The table below lists the volume per atom, band gap, formation energy and density of 8 crystals of space group P2_1/c, calculated with r2SCAN+rVV10 in VASP.

```
crystal  volume per atom (Å³)  band gap (eV)  formation energy (eV/atom)  density (g/cm³)
ZnH6C2                    9.0           4.59                     -0.0698            1.947
ZnGe2H6                  13.0           2.72                      0.1750            3.069
ZnPb2H6                  14.5           1.11                      0.3274            6.194
HCCl2                    16.7           5.54                     -0.3487            2.080
Pb3O4                    18.3           2.38                     -1.1822            8.873
SnHCl2                   24.4           3.68                     -0.6678            3.244
GeSnSe2                  25.5           1.02                     -0.3401            5.688
PbHCl2                   25.6           1.02                     -0.6882            4.526
```

Crystals with a higher density tend to have a smaller band gap, although the relation is not strict. One departure from the trend concerns Pb3O4 and PbHCl2. With a density of 8.873 g/cm³, Pb3O4 lies above PbHCl2 at 4.526 g/cm³, but its band gap, 2.38 eV, is larger than that of PbHCl2, 1.02 eV. Dividing the table into the 3 crystals that contain lead and the remainder gives mean band gaps of 1.50 eV and 3.51 eV, respectively.